### Sheets that contain indium and their interlayer binding energy and layer spacing

We calculated the interlayer binding energy and layer spacing of 7 sheets that contain indium. The method was PET-MAD-S 1.6+D3(BJ). The calculations ran in UPET 0.3.1.

| crystal | form | binding energy of the two layers (J/m²) | layer spacing (Å) |
|---|---|---|---|
| GaInTe2 | turned 180°, Te over Te | 0.1519 | 9.48 |
| InTe | parallel, Te over Te | 0.1610 | 9.71 |
| GaInSeS | turned 180°, S over Se | 0.1615 | 8.74 |
| GaInSe2 | turned 180°, Se over a hollow | 0.2813 | 8.13 |
| InSe | turned 180°, Se over In | 0.2929 | 8.47 |
| In2SeS | parallel, Se over a hollow | 0.2961 | 8.24 |
| GaInS2 | parallel, S over a hollow | 0.3020 | 7.93 |

InTe has the largest layer spacing, with 9.71 Å. GaInS2 has the smallest, with 7.93 Å. The interlayer binding energy and the layer spacing tend to move in opposite directions. There may be exceptions. Compare InTe with GaInTe2. InTe has an interlayer binding energy of 0.1610 J/m², GaInTe2 one of 0.1519 J/m². Still, InTe has a larger layer spacing, with 9.71 Å against 9.48 Å. The mean layer spacing is 8.39 Å for the 4 crystals that contain selenium. It is 9.04 Å for the others.